The volume per atom, formation energy and density of states near the Fermi level of 9 crystals of space group P4/mmm were obtained from r2SCAN calculations performed with the unnamed plane-wave code and are collected in the table.

```
crystal    volume per atom (Å³)  formation energy (eV/atom)  DOS within 0.2 eV of the Fermi level (states/eV per atom)
Ba2HfNbO6                14.188                     −3.3629                                                        0.3
TaNbW2                   16.795                     −0.0648                                                        0.7
Nb3AlRu2                 16.278                     −0.2618                                                        0.7
InP2BrO4                 13.086                     −1.0070                                                        0.1
Ti2NiW                   14.690                     −0.1908                                                        0.9
Zr2TiAl                  19.926                     −0.2049                                                        1.0
IrW                      14.883                     −0.2882                                                        0.4
InPt5As                  16.410                     −0.4058                                                        0.2
WMoS6                    25.359                     −0.0615                                                        0.6
```

A higher formation energy is, in most cases, accompanied by a larger volume per atom. Not every pair fits. For Ti2NiW the formation energy is −0.1908 eV/atom and the volume per atom is 14.690 Å³. For InPt5As they are −0.4058 eV/atom and 16.410 Å³. The volume per atom of Ti2NiW is smaller, although its formation energy is higher. Of all entries, WMoS6 has the largest volume per atom and InP2BrO4 the smallest, with 25.359 Å³ and 13.086 Å³ respectively.